# Notes on crystals of space group P2_1/m: maximum atomic spin moments

The table below covers 6 crystals of space group P2_1/m. Its columns give the maximum atomic spin moments. None of these values was measured. They come from r2SCAN calculations in VASP. We did not relax the structures with the same method. That step was done with PBE. Mean atomic mass comes straight from the chemical formula, not from the calculations.

| crystal | mean atomic mass (u) | max. spin moment of an atom (μB) |
|---|---|---|
| Ni2Pt | 104.2 | 0.951 |
| CoNiCuSn | 75.0 | 1.709 |
| Fe2SeS | 55.7 | 3.058 |
| Co2SiGe | 54.6 | 0.662 |
| TiVO4 | 27.1 | 0.989 |
| LiV2O4 | 24.7 | 1.437 |

There is no clear link between the mean atomic mass and the maximum atomic spin moment here. The maximum atomic spin moment spans a range from 0.662 μB for Co2SiGe to 3.058 μB for Fe2SeS.